Calculations with HSE06 in the unnamed code were carried out for 21 crystals of space group Cm that contain tellurium, and the resulting band gap, formation energy, density and volume per atom are tabulated below.

| crystal | band gap (eV) | formation energy (eV/atom) | density (g/cm³) | volume per atom (Å³) |
|---|---|---|---|---|
| Mg4TeS3 | 2.80 | -1.3972 | 2.65 | 25.132 |
| Mg2TeS | 2.80 | -1.2570 | 3.12 | 27.705 |
| Ag3TeC3S2N3 | 3.17 | 0.2503 | 3.20 | 25.668 |
| Ag3Te2C3SN3 | 2.96 | 0.2948 | 3.42 | 27.862 |
| Mg2Cd2TeS3 | 1.84 | -1.0545 | 3.92 | 26.337 |
| MgCdTeS | 2.07 | -0.9854 | 4.29 | 28.666 |
| MgCdTe2 | 2.33 | -0.8202 | 4.71 | 34.528 |
| AlGa3GeSb2Te | 0.90 | -0.2540 | 5.05 | 27.958 |
| Ga2In2Te5S | 0.66 | -0.4436 | 5.21 | 33.126 |
| Zn3In3AsP2Te3 | 1.15 | -0.4674 | 5.29 | 27.753 |
| Zn3In3As2PTe3 | 1.04 | -0.4723 | 5.40 | 28.273 |
| AlGa2Cd3Sb3Te3 | 0.94 | -0.3940 | 5.42 | 31.941 |
| YScAsTe | 0.00 | -1.6181 | 5.65 | 24.734 |
| Cu2HgSiTeSeS2 | 1.18 | -0.4016 | 5.79 | 22.474 |
| Cu4SiGeTe6 | 0.00 | -0.1931 | 5.81 | 26.695 |
| Y5ScAs3Te3 | 0.00 | -1.7087 | 5.83 | 26.060 |
| GeSn2TeSe3 | 0.00 | -0.2167 | 5.89 | 27.172 |
| Cu2HgGeTeSeS2 | 0.77 | -0.3254 | 6.04 | 23.068 |
| GeSn2Te3Se | 0.00 | -0.1643 | 6.06 | 30.196 |
| Al2GaCd3Bi3Te3 | 0.19 | -0.3062 | 6.07 | 33.551 |
| AlGa2Cd3Bi3Te3 | 0.00 | -0.2998 | 6.23 | 33.611 |

- The density ranges from 2.65 g/cm³ for Mg4TeS3 to 6.23 g/cm³ for AlGa2Cd3Bi3Te3.
- On the whole, a higher density is accompanied by a smaller band gap, though some exceptions occur.
- The trend does not hold for Cu2HgSiTeSeS2 and Ga2In2Te5S: although Cu2HgSiTeSeS2 has the higher density of the two (5.79 g/cm³ against 5.21 g/cm³), its band gap of 1.18 eV is larger than the 0.66 eV of Ga2In2Te5S.
- The same is observed for Cu2HgGeTeSeS2 relative to YScAsTe: with 6.04 g/cm³ against 5.65 g/cm³, the density of Cu2HgGeTeSeS2 is higher, and yet its band gap is larger, at 0.77 eV compared with 0.00 eV.